The mean nearest-neighbour distance and density of 17 crystals that contain nitrogen were obtained from r2SCAN+SOC calculations run in the unnamed plane-wave code, and the results are tabulated here. The mean atomic mass was taken from the formula and was not calculated.

| crystal | structure | mean nearest-neighbour distance (Å) | mean atomic mass (u) | density (g/cm³) |
|---|---|---|---|---|
| B2PN | P3m1 | 1.6963 | 17 | 3.14 |
| Ga3InN4 | P3m1 | 1.9624 | 48 | 6.37 |
| Al4PN3 | P-43m | 1.9916 | 23 | 2.98 |
| YAl2N3 | P2_1/m | 2.0198 | 31 | 4.74 |
| WMoN | Imma | 2.1164 | 98 | 13.40 |
| Ti4CN3 | Cmmm | 2.1176 | 31 | 5.29 |
| Sc3AlN4 | Cmmm | 2.1748 | 27 | 4.25 |
| MoN | WC type | 2.1790 | 55 | 9.06 |
| ZrNb3N4 | Pmm2 | 2.2099 | 53 | 8.06 |
| Nb4MoC2N3 | P-6m2 | 2.2165 | 53 | 8.15 |
| Nb4CN3 | Fmm2 | 2.2253 | 53 | 8.03 |
| Nb2CN | Imm2 | 2.2279 | 53 | 7.87 |
| ZrHfN | Cmmm | 2.2422 | 95 | 9.98 |
| YSc2N3 | P2_1/m | 2.2602 | 37 | 4.90 |
| In2SbN | R3m | 2.3486 | 91 | 6.29 |
| MgZnIN | R3m | 2.3930 | 58 | 5.59 |
| InCd2N | R-3m | 2.5369 | 88 | 7.83 |

The highest density in the table, 13.40 g/cm³, was found for WMoN. The lowest, 2.98 g/cm³, was found for Al4PN3. Crystals with a higher mean atomic mass mostly had a higher density as well.

The tendency did not hold for In2SbN and Nb4MoC2N3. In2SbN had a mean atomic mass of 91 u and a density of 6.29 g/cm³, while Nb4MoC2N3 had 53 u and 8.15 g/cm³, so the higher mean atomic mass came with the lower density. The atoms of In2SbN were heavier than those of Nb4MoC2N3, yet In2SbN was the less dense crystal. The reason was its larger volume per atom, 24.114 Å³ compared with 10.875 Å³.